## Volume per atom and formation energy of crystals that contain hafnium

The following table contains calculated volume per atom and formation energy for 14 crystals that contain hafnium. The calculations used PET-MAD-S 1.6 as implemented in UPET.

```
crystal     structure  volume per atom (Å³)  formation energy (eV/atom)
ZrHf5C2N4        C2/m                  12.0                      -1.709
HfNb4C2N3         R3m                  11.3                      -1.129
ZrHf3C4          R-3m                  12.7                      -1.106
Hf2TaNbC4        Imma                  11.7                      -0.934
HfTi2MoC4        P2/m                  10.7                      -0.814
HfTiBC         Pmc2_1                  11.0                      -0.721
HfTaWC3          C2/c                  11.2                      -0.574
HfC               R3m                  15.8                      -0.527
HfSi3Pb2N8         C2                  12.6                      -0.476
HfTiSi2Ge2         C2                  15.9                      -0.422
HfZn3AlGa2       C2/m                  17.8                      -0.166
ZrHf             R-3m                  23.0                       0.063
Hf2Ta            P3m1                  20.5                       0.118
HfSiGe2           R3m                  24.8                       0.329
```

The largest and smallest values of the volume per atom are those of HfSiGe2 (24.8 Å³) and HfTi2MoC4 (10.7 Å³). The table shows a tendency for the formation energy to rise with the volume per atom. ZrHf5C2N4 departs from this tendency: its volume per atom is larger than that of HfTi2MoC4 (12.0 Å³ against 10.7 Å³), yet its formation energy is lower (-1.709 eV/atom against -0.814 eV/atom). The 8 crystals in the table that contain carbon differ in mean volume per atom from the others: 12.1 Å³ compared with 19.1 Å³.